For 10 platinum vacancies, the maximum shift of a host atom and density of states near the Fermi level were computed with r2SCAN. The program used was VASP 6.6.1. The table summarises the results.

```
crystal	crystal structure	defect	max. shift of a host atom (Å)	DOS within 0.4 eV of the Fermi level (states/eV per atom)
CoNiPtSi6	P3m1	Pt vacancy, cell of 35 atoms	0.3	0.219
LiIn2Pt	Heusler	Pt vacancy, cell of 31 atoms	0.1	0.239
Nb3Pt	Pm-3n	Pt vacancy, cell of 31 atoms	0.1	1.021
PtIr	R-3m	Pt vacancy, cell of 31 atoms	0.1	1.228
PtRu	WC type	Pt vacancy, cell of 35 atoms	0.1	1.338
SrPt2	cubic Laves	Pt vacancy, cell of 23 atoms	0.1	0.503
Zn2Pt	antifluorite	Pt vacancy, cell of 23 atoms	0.0	0.317
Cu5Pt	Cmmm	Pt vacancy, cell of 35 atoms	0.1	0.320
LiMg2Pt	Heusler	Pt vacancy, cell of 31 atoms	0.1	0.337
PtSb2	Pa-3	Pt vacancy, cell of 23 atoms	0.1	0.338
```

Of the crystals in the table, the Pt vacancy in PtRu has the highest density of states near the Fermi level, 1.338 states/eV per atom, and the Pt vacancy in CoNiPtSi6 has the lowest, 0.219 states/eV per atom. If we compare maximum shift of a host atom and density of states near the Fermi level, no consistent pattern emerges in this set.